Computed defect formation energy, outward shift of the neighbours and maximum shift of a host atom for a set of point defects in crystals that contain manganese

In the table, 16 point defects in crystals that contain manganese are listed together with their defect formation energy, outward shift of the neighbours and maximum shift of a host atom, obtained from PBEsol calculations performed in Quantum ESPRESSO 7.5.

```
crystal    crystal structure                                                defect  defect formation energy (eV)  mean outward shift of neighbours (Å)  max. shift of a host atom (Å)
Ti2MnCo              Heusler                   Mn-on-Co antisite, cell of 32 atoms                           0.2                                 -0.02                           0.02
NaMnCl3                  R-3                          Na vacancy, cell of 29 atoms                           3.1                                  0.08                           0.10
Mn3O4               I4_1/amd            Mn vacancy (site 2 of 2), cell of 27 atoms                          -1.7                                  0.19                           0.42
Sr2MnO4               I4/mmm                          Mn vacancy, cell of 27 atoms                           8.5                                  0.19                           0.29
CaMnSi                P4/nmm                   Si-on-Mn antisite, cell of 24 atoms                           0.0                                  0.16                           0.19
VMn                CsCl type                    V-on-Mn antisite, cell of 32 atoms                           1.3                                  0.02                           0.02
MnB2                  P6/mmm                           B vacancy, cell of 23 atoms                           0.7                                 -0.05                           0.05
BaSrMn2O6           P6_3/mmc                   Ba-on-Sr antisite, cell of 40 atoms                           0.2                                  0.03                           0.06
Mn3Te2Se               P-3m1  Mn vacancy (next to 3 Se and 3 Te), cell of 23 atoms                          -0.9                                  0.03                           0.07
MnNiSb          half-Heusler                          Mn vacancy, cell of 23 atoms                           0.7                                  0.06                           0.06
MnAu               CsCl type                   Mn-on-Au antisite, cell of 32 atoms                           1.3                                 -0.01                           0.05
MnZn               CsCl type                   Mn-on-Zn antisite, cell of 32 atoms                           0.7                                 -0.05                           0.05
Mn3Fe5                 Im-3m  Fe vacancy (next to 2 Fe and 6 Mn), cell of 31 atoms                           2.3                                 -0.07                           0.07
Mn2O3                   Ia-3            Mn vacancy (site 1 of 2), cell of 39 atoms                           2.0                                  0.31                           0.37
Mn6GaInC2              Fm-3m                          In vacancy, cell of 39 atoms                           2.6                                 -0.01                           0.03
Y2Mn2O7                Fd-3m             O vacancy (next to 4 Y), cell of 43 atoms                           6.3                                  0.02                           0.08
```

The smallest outward shift of the neighbours was calculated for the Fe vacancy in Mn3Fe5, -0.07 Å, whereas the Mn vacancy in Mn2O3 reaches the largest outward shift of the neighbours in the set, 0.31 Å. In general, the outward shift of the neighbours is larger where the maximum shift of a host atom is larger.

A counterexample is the Fe vacancy in Mn3Fe5, whose maximum shift of a host atom (0.07 Å) is larger than that of the V-on-Mn antisite in VMn (0.02 Å) but whose outward shift of the neighbours (-0.07 Å) is smaller than the value for the V-on-Mn antisite in VMn (0.02 Å). The mean outward shift of the neighbours is 0.15 Å among the 5 crystals that contain oxygen and 0.01 Å among those that do not.

Only neutral defects are treated, and atoms added or removed are exchanged with the pure elements.